# Volume per atom and formation energy of crystals that contain silicon

This table covers 19 crystals that contain silicon. It shows the volume per atom and formation energy of each. The values were computed with optB88-vdW, using SIESTA.

| crystal | volume per atom (Å³) | formation energy (eV/atom) |
|---|---|---|
| Si3Ge (Fmm2) | 22.92 | 0.130 |
| Si3GeC2 (Imm2) | 13.72 | 0.118 |
| Si3Pb3N8 (Pm) | 14.21 | -0.056 |
| W3MoSi8 (P2/m) | 13.96 | -0.221 |
| NiSi2 (fluorite) | 13.75 | -0.236 |
| HfTa3Si8 (Amm2) | 15.76 | -0.238 |
| CoPdSi2 (Pmmn) | 13.25 | -0.289 |
| NbMoSi4 (Cmme) | 14.57 | -0.315 |
| FeSi (CsCl type) | 10.70 | -0.331 |
| Ni4Si3Ge (P2_1) | 12.84 | -0.368 |
| NiPtSiGe (Pm) | 15.02 | -0.386 |
| Ni3Pt2RuSi6 (P4mm) | 13.41 | -0.388 |
| ZrTi2NbSi4 (Cmmm) | 16.24 | -0.424 |
| Pd3IrSi3Ge (Pm) | 15.66 | -0.438 |
| HfTi3Si8 (Amm2) | 15.26 | -0.473 |
| BaAlSi (P-6m2) | 28.04 | -0.545 |
| Ti3Ir3SiGe2 (P3) | 15.50 | -0.748 |
| Cd4SiSnO8 (P2/m) | 12.32 | -1.706 |
| ZrHfSi2O8 (I-4m2) | 11.06 | -3.408 |

The formation energy ranges from -3.408 eV/atom to 0.130 eV/atom. The low end is ZrHfSi2O8. The high end is Si3Ge. In this table, the volume per atom and the formation energy show no clear relation. The mean formation energy is -1.373 eV/atom for the 3 crystals that contain hafnium. It is -0.388 eV/atom for the others.